Films that contain niobium compared by density of states near the Fermi level and mean nearest-neighbour distance

The density of states near the Fermi level and mean nearest-neighbour distance listed here for 11 films that contain niobium are calculated values (PBE, Quantum ESPRESSO).

```
crystal            crystal structure                     film  DOS within 0.2 eV of the Fermi level (states/eV per atom)  mean nearest-neighbour distance (Å)
TiNb2Mo(010)                       –   9 Å, Ti at the surface                                                        1.4                               2.7597
Nb5Fe2(001)                        –  12 Å, Fe at the surface                                                        1.4                               2.7162
YNbSi4(010)                     Amm2                    5.5 Å                                                        0.8                               2.5726
NbW2(100)                       Fmmm                    4.8 Å                                                        1.4                               2.5710
NbAl2Ni(100)                   I-4m2                    7.6 Å                                                        0.9                               2.5324
Ti3NbAl2C2(11-20)               P3m1                    7.7 Å                                                        0.7                               2.2374
TaNbCN(11-20)                   P3m1                    9.0 Å                                                        0.6                               2.1457
TaNbC2(11-20)                  P-6m2                    6.1 Å                                                        0.5                               2.1113
TiNbCN(110)                   P4/mmm                    8.8 Å                                                        0.4                               2.0915
TiNbB2(010)                     Amm2                    4.9 Å                                                        1.0                               2.0385
TiNbN2(11-20)                   P3m1                    6.4 Å                                                        0.6                               1.9378
```

Close in mean nearest-neighbour distance (2.5726 Å, 2.5710 Å), YNbSi4(010) and NbW2(100) are clearly apart in density of states near the Fermi level (0.8 states/eV per atom, 1.4 states/eV per atom). A larger mean nearest-neighbour distance generally goes with a higher density of states near the Fermi level here, though not in every case. The tendency fails for Ti3NbAl2C2(11-20) compared with TiNbB2(010). Its mean nearest-neighbour distance is larger (2.2374 Å against 2.0385 Å), but its density of states near the Fermi level is lower (0.7 states/eV per atom against 1.0 states/eV per atom). Averaged over the 4 crystals that contain carbon, the density of states near the Fermi level is 0.6 states/eV per atom, against 1.1 states/eV per atom for the rest.